# Calculated density of states near the Fermi level and Fermi velocity of crystals that contain copper

This table holds density of states near the Fermi level and Fermi velocity for 11 crystals that contain copper. The calculations used AM05 as implemented in Elk 10.4.9. Before the calculations, the structures were relaxed with PBEsol. The column with mean atomic mass needs no calculation. The formula fixes it.

\begin{tabular}{lrrrr}
\hline
crystal & structure & DOS within 0.2 eV of the Fermi level (states/eV per atom) & mean Fermi velocity (×10⁵ m/s) & mean atomic mass (u) \\
\hline
Nb2CuAg & P4mm & 0.869 & 3.52 & 89.31 \\
CuGe2 & I4/mmm & 0.403 & 9.63 & 69.60 \\
AlCuGe & half-Heusler & 0.210 & 7.55 & 54.39 \\
AlCoCu & half-Heusler & 0.842 & 3.04 & 49.82 \\
CuO & rock salt & 0.716 & 4.71 & 39.77 \\
AlCuIr & half-Heusler & 0.452 & 4.95 & 94.25 \\
CuO & P4\_2/mmc & 0.560 & 2.96 & 39.77 \\
CoCu & WC type & 1.091 & 2.98 & 61.24 \\
Cu3Sn & Cu3Au type & 0.282 & 10.87 & 77.34 \\
Sc2CuAg & P4mm & 1.313 & 1.68 & 65.33 \\
Ti2CuAg & P4mm & 0.583 & 3.72 & 66.79 \\
\hline
\end{tabular}

Cu3Sn has the highest Fermi velocity, at 10.87 ×10⁵ m/s. Sc2CuAg has the lowest Fermi velocity, at 1.68 ×10⁵ m/s. The density of states near the Fermi level and the Fermi velocity mostly run against each other: a higher density of states near the Fermi level usually means a lower Fermi velocity. Compare Nb2CuAg and CuO (P4_2/mmc). Nb2CuAg has a higher density of states near the Fermi level (0.869 states/eV per atom, against 0.560 states/eV per atom for CuO (P4_2/mmc)), but a higher Fermi velocity (3.52 ×10⁵ m/s, against 2.96 ×10⁵ m/s). Of the crystals, 3 contain silver. Their mean Fermi velocity is 2.97 ×10⁵ m/s, against 5.84 ×10⁵ m/s for the others.